### Crystals of three elements: density and mean nearest-neighbour distance

The density and mean nearest-neighbour distance shown here for 13 crystals of three elements were not measured but calculated, with PBEsol as implemented in SIESTA 5.4.2. The column for the mean atomic mass was determined by the formula of each compound, not by the calculations.

| crystal | density (g/cm³) | mean nearest-neighbour distance (Å) | mean atomic mass (u) |
|---|---|---|---|
| InNi2Cu (I4/mmm) | 9.5 | 2.586 | 73.9 |
| HfGe3O8 (P-42m) | 7.3 | 1.857 | 43.7 |
| SiGe3Pb4 (Pm) | 7.1 | 2.616 | 134.3 |
| Sr2MgN2 (I4/mmm) | 3.8 | 2.233 | 45.5 |
| InH2F (P4/mmm) | 3.7 | 1.956 | 34.0 |
| Zr2Hf2N3 (R3m) | 10.4 | 2.247 | 83.1 |
| LiHF2 (R-3m) | 2.2 | 1.366 | 11.5 |
| TiSeS (Cm) | 4.4 | 2.433 | 53.0 |
| CoP6Te2 (P-62m) | 4.7 | 2.484 | 55.6 |
| ZnBeSe2 (P3m1) | 4.9 | 2.290 | 58.1 |
| TiSnS4 (Imma) | 3.8 | 2.461 | 49.1 |
| Mg3CdS4 (P-43m) | 2.8 | 2.472 | 39.2 |
| Mg2PbS3 (P-3m1) | 4.8 | 2.684 | 58.7 |

The highest density in the table was found for Zr2Hf2N3 (10.4 g/cm³), the lowest for LiHF2 (2.2 g/cm³). On the whole, the mean atomic mass increased with the density, so that crystals with a higher density mostly had a higher mean atomic mass. A comparison of HfGe3O8 and CoP6Te2 gave a contrary result: HfGe3O8 had a higher density (7.3 g/cm³, against 4.7 g/cm³ for CoP6Te2), but its mean atomic mass was lower (43.7 u, against 55.6 u). Because the volume per atom of CoP6Te2 (19.5 Å³) exceeded that of HfGe3O8 (10.0 Å³), CoP6Te2 had the lower density in spite of its heavier atoms.